Computed minimum direct gap and volume per atom: crystals that contain oxygen

For this exercise we took 13 crystals that contain oxygen and calculated their minimum direct gap and volume per atom with rev-vdW-DF2, using CP2K. The results are in the table.

| crystal | minimum direct gap (eV) | volume per atom (Å³) |
|---|---|---|
| PdSO (R3m) | 0.76 | 16.31 |
| In2O3 (R-3c) | 0.92 | 13.25 |
| InBrO (Pmmn) | 1.92 | 22.05 |
| GeSnO2 (P4/nmm) | 1.97 | 16.82 |
| LiNbO3 (R-3c) | 2.57 | 10.90 |
| Nb2O5 (Cmcm) | 2.68 | 14.25 |
| Sr3ZrHfTiO9 (Amm2) | 2.85 | 13.52 |
| LaYO3 (P3m1) | 4.38 | 15.10 |
| HfO2 (Pca2_1) | 4.60 | 10.94 |
| SiO2 (Cc) | 5.43 | 14.50 |
| Li2SiO3 (Cmc2_1) | 5.44 | 9.96 |
| Al2O3 (R-3c) | 5.91 | 8.70 |
| BNO4 (I-4) | 6.05 | 8.15 |

The minimum direct gap and the volume per atom tended to move in opposite directions. Crystals whose minimum direct gap was larger mostly had a volume per atom that was smaller. The trend did not hold for every pair. SiO2 had the larger minimum direct gap (5.43 eV against 2.57 eV), yet its volume per atom (14.50 Å³) was larger than that of LiNbO3 (10.90 Å³). The minimum direct gap was largest for BNO4 at 6.05 eV and smallest for PdSO at 0.76 eV.